Mean nearest-neighbour distances for a set of crystals that contain silicon

The table below lists the mean nearest-neighbour distances of 12 crystals that contain silicon, as calculated with LDA in Quantum ESPRESSO. Unlike the other columns, the mean atomic mass is not calculated but obtained from the formula of each crystal.

| crystal | structure | mean nearest-neighbour distance (Å) | mean atomic mass (u) |
|---|---|---|---|
| CdCu2SiTe4 | I-42m | 2.56 | 97.2 |
| Sr4SiIBr3 | P-43m | 3.04 | 82.8 |
| WMoSi2Ge2 | Amm2 | 2.61 | 80.2 |
| RuSi | WC type | 2.44 | 64.6 |
| TiTaSi4 | Pmma | 2.48 | 56.9 |
| NiSiGe | half-Heusler | 2.38 | 53.1 |
| MoSi2 | Fddd | 2.53 | 50.7 |
| Co2RuSi3 | P4/mmm | 2.40 | 50.5 |
| FeCo2Si | Heusler | 2.38 | 50.4 |
| CuSi | CsCl type | 2.55 | 45.8 |
| VSi | Cmmm | 2.44 | 39.5 |
| HfSi5N8 | I-4 | 1.74 | 30.8 |

- A general tendency may be observed here: the larger the mean nearest-neighbour distance, the higher, as a rule, the mean atomic mass.
- Consider, as a counterexample, CuSi and NiSiGe. The mean nearest-neighbour distance is 2.55 Å for CuSi and 2.38 Å for NiSiGe, whereas the mean atomic mass is 45.8 u and 53.1 u, so the mean atomic mass of CuSi is lower despite its larger mean nearest-neighbour distance.
- Of the crystals in the table, Sr4SiIBr3 has the largest mean nearest-neighbour distance, at 3.04 Å, and HfSi5N8 the smallest, at 1.74 Å.
- Although the mean nearest-neighbour distance of CdCu2SiTe4, 2.56 Å, is close to that of CuSi, 2.55 Å, their mean atomic masses differ clearly: 97.2 u against 45.8 u.